The table below lists 13 germanium-doped crystals with their change in volume per atom, distance to the site's neighbours and maximum gap near the Fermi level, all calculated with PBE+D3(BJ) in VASP 6.6.1.

```
crystal,crystal structure,defect,change in volume (%),mean distance to neighbours (Å),max. gap near the Fermi level (eV)
SbPO4,P2_1/m,"Ge-doped, cell of 24 atoms",0.56,1.7704,3.5
SiO2,I4/mcm,"Ge-doped, cell of 24 atoms",1.29,1.7974,4.2
Al3InO6,R3,"Ge-doped, cell of 40 atoms",1.81,1.9517,3.2
Al3NO3,R-3m,"Ge-doped, cell of 28 atoms",7.63,2.2544,0.6
GaS,P6_3/mmc,"Ge-doped, −2.25% biaxial strain in the (0001) plane, cell of 32 atoms",0.04,2.4186,0.9
Sn2SeS3,P3m1,"Ge-doped, cell of 24 atoms",-1.68,2.5306,0.4
GaInS2,R3m,"Ge-doped, cell of 28 atoms",0.91,2.5423,0.6
BiSCl,Pnma,"Ge-doped, cell of 24 atoms",-0.78,2.6755,1.1
Al3Tl3TeSe5,Cm,"Ge-doped, cell of 36 atoms",0.25,2.7104,0.4
Bi2Sb2Te3S3,R3m,"Ge-doped, cell of 30 atoms",-1.72,2.8302,0.5
Sb2Se3,Pnma,"Ge-doped, cell of 40 atoms",-0.33,2.8482,0.7
Sb2Te2Se,R3m,"Ge-doped, cell of 35 atoms",-1.06,2.9068,0.3
Sb2TeSe2,R-3m,"Ge-doped, +3% biaxial strain in the (0001) plane, cell of 35 atoms",-0.67,2.9926,0.2
```

There is a general tendency for the change in volume per atom to be smaller in crystals whose distance to the site's neighbours is larger. Compare Ge-doped Sb2Se3 with Ge-doped Sn2SeS3. Although the distance to the site's neighbours of Ge-doped Sb2Se3 (2.8482 Å) is larger than that of Ge-doped Sn2SeS3 (2.5306 Å), the change in volume per atom of Ge-doped Sb2Se3 (−0.33 %) is larger than that of Ge-doped Sn2SeS3 (−1.68 %).

The largest change in volume per atom in the table belongs to Ge-doped Al3NO3 (7.63 %). The smallest change in volume per atom belongs to Ge-doped Bi2Sb2Te3S3 (−1.72 %). The mean change in volume per atom is 3.23 % among the 3 crystals that contain aluminium and −0.34 % among the rest.